# Mean nearest-neighbour distance and density across crystals that contain oxygen

For 6 crystals that contain oxygen, the mean nearest-neighbour distance and density were computed at the MACE-MPA-0+D3(BJ) level with MACE 0.3.16. The table gives the results. The mean atomic mass is not a result of the calculations. It follows directly from the formula.

```
crystal,structure,mean atomic mass (u),mean nearest-neighbour distance (Å),density (g/cm³)
TaAsO4,Pnna,53.3,1.87,6.545
BaTiAl2O6,R32,33.5,1.93,5.089
LiTaAlBiO6,P4mm,52.0,2.01,7.266
Sc3TaO7,Cmmm,38.9,2.03,5.459
Sr4ZrHfSn2O12,I4/m,52.5,2.18,6.367
Ba4Zr3HfO12,Im-3m,59.7,2.28,6.590
```

The table shows a tendency for the mean atomic mass to rise along with the density. LiTaAlBiO6 and TaAsO4 go against this tendency. LiTaAlBiO6 has the higher density (7.266 g/cm³ against 6.545 g/cm³), yet its mean atomic mass, 52.0 u, is lower than that of TaAsO4, 53.3 u. For TaAsO4, the heavier atoms are outweighed by the space they fill. Its volume per atom is 13.53 Å³, compared with 11.88 Å³ for LiTaAlBiO6, which makes TaAsO4 the less dense of the two. No crystal in the table exceeds the density of LiTaAlBiO6, and none falls below that of BaTiAl2O6.